Elastic constant C12, lattice parameter a and Young's modulus of crystals of space group P6_222

Recorded below are the elastic constant C12, lattice parameter a and Young's modulus of 7 crystals of space group P6_222. Every value was calculated with PET-OMat-S using UPET.

| crystal | C12 (GPa) | a (Å) | Young's modulus (GPa) |
|---|---|---|---|
| WSi2 | 84 | 4.62 | 324.06 |
| MoSi2 | 74 | 4.63 | 333.78 |
| Al2Sn | 52 | 5.31 | 21.00 |
| CrSn2 | 47 | 5.35 | 62.30 |
| Mg2Pt | 56 | 5.47 | 84.07 |
| Mg2Pd | 47 | 5.47 | 66.23 |
| MoPb2 | 59 | 5.54 | 90.41 |

The highest Young's modulus belongs to MoSi2 (333.78 GPa) and the lowest to Al2Sn (21.00 GPa). The Young's modulus and the elastic constant C12 broadly go together: crystals whose Young's modulus is higher mostly have a higher elastic constant C12. An exception is Mg2Pd: its Young's modulus is higher than that of Al2Sn (66.23 GPa against 21.00 GPa), yet its elastic constant C12 is lower (47 GPa against 52 GPa).